Calculated band gaps for 9 crystals of space group Pmc2_1 follow. Method: LAK, program: VASP. The crystal structures used here had been relaxed with PBEsol. The mass column is derived from the formula alone.

```
crystal  mean atomic mass (u)  band gap (eV)
HfTiB2                     62          0.000
VPdPtSi                    95          0.000
TaVSe5                     90          0.000
WSnO5                      55          1.079
GaInN2                     53          1.223
Cd2SeS                     84          1.715
GaAlP2                     40          2.114
Al2AsP                     40          2.336
LiTeH                      45          2.344
```

As a rule, the mean atomic mass is lower in crystals whose band gap is larger. Cd2SeS and WSnO5 go against this tendency. Cd2SeS has the larger band gap (1.715 eV against 1.079 eV), yet its mean atomic mass is higher: 84 u against 55 u.